The table lists substitution energy and distance to the site's neighbours for 9 point defects in crystals that contain tellurium, calculated with PET-OMat-S+D3(BJ) in UPET.

```
crystal      crystal structure                      defect  substitution energy (eV)  mean distance to neighbours (Å)
Mo4Te3SeS4                  Cm  Nb-doped, cell of 24 atoms                      -0.9                           2.5049
BiSb3Te3Se3                 P1  Cd-doped, cell of 30 atoms                      -0.3                           2.9931
Ga4Te2SeS                 P3m1  Zn-doped, cell of 32 atoms                       0.2                           2.4355
Bi3SbTe6                    P1  As-doped, cell of 30 atoms                       0.7                           2.8610
Ga2TeSe                  P-6m2  Si-doped, cell of 32 atoms                       0.9                           2.5382
MoTeSe                   P-6m2  As-doped, cell of 24 atoms                       1.0                           2.5739
Zn2TeSe                     P2   P-doped, cell of 24 atoms                       1.1                           2.3270
MgTe                       R3m  As-doped, cell of 42 atoms                       1.2                           2.5177
Mo4TeSeS6                   Pm  Bi-doped, cell of 24 atoms                       1.9                           2.8476
```

Across these crystals, the substitution energy says little about the distance to the site's neighbours. Of all entries, Cd-doped BiSb3Te3Se3 has the largest distance to the site's neighbours, at 2.9931 Å, and P-doped Zn2TeSe the smallest, at 2.3270 Å.

Neutral defects only. Atoms are exchanged with the pure elements.